**Crystals that contain oxygen and their volume per atom and band gap**

This update covers 15 crystals that contain oxygen, with the volume per atom and band gap of each calculated with WC in SIESTA.

<table>
<tr><th>crystal</th><th>structure</th><th>volume per atom (Å³)</th><th>band gap (eV)</th></tr>
<tr><td>MgZnO2</td><td>P-6m2</td><td>11.2</td><td>1.3</td></tr>
<tr><td>SiO2</td><td>P3_121</td><td>12.3</td><td>5.9</td></tr>
<tr><td>ZnIn2O4</td><td>spinel</td><td>12.9</td><td>1.2</td></tr>
<tr><td>Cu7AuO4</td><td>P2/m</td><td>13.0</td><td>0.3</td></tr>
<tr><td>Ag3PO3</td><td>R3c</td><td>13.3</td><td>1.3</td></tr>
<tr><td>Sr3HfNb2O9</td><td>P-3m1</td><td>13.3</td><td>0.0</td></tr>
<tr><td>Ba2ZrTiO6</td><td>Pmm2</td><td>13.8</td><td>2.3</td></tr>
<tr><td>Sr2ZrSnO6</td><td>P4/mmm</td><td>13.9</td><td>2.3</td></tr>
<tr><td>ZnAu2SnO4</td><td>P-3m1</td><td>14.1</td><td>0.0</td></tr>
<tr><td>BaSrZr2O6</td><td>I-42m</td><td>14.2</td><td>3.4</td></tr>
<tr><td>SrCaO2</td><td>P4/mmm</td><td>15.4</td><td>3.2</td></tr>
<tr><td>BaSrPb2O6</td><td>Imm2</td><td>15.7</td><td>0.3</td></tr>
<tr><td>CdO</td><td>wurtzite</td><td>16.3</td><td>0.0</td></tr>
<tr><td>LaCuSO</td><td>P4/nmm</td><td>16.4</td><td>1.7</td></tr>
<tr><td>CsClO3</td><td>R3m</td><td>18.8</td><td>4.7</td></tr>
</table>

None of the other crystals reaches the volume per atom of CsClO3, which is 18.8 Å³, and none goes below that of MgZnO2, which is 11.2 Å³. Across these crystals, the volume per atom does not follow the band gap in any obvious direction. For the 3 crystals that contain zinc, the volume per atom comes to 12.7 Å³ on average, against 14.7 Å³ for the remaining ones.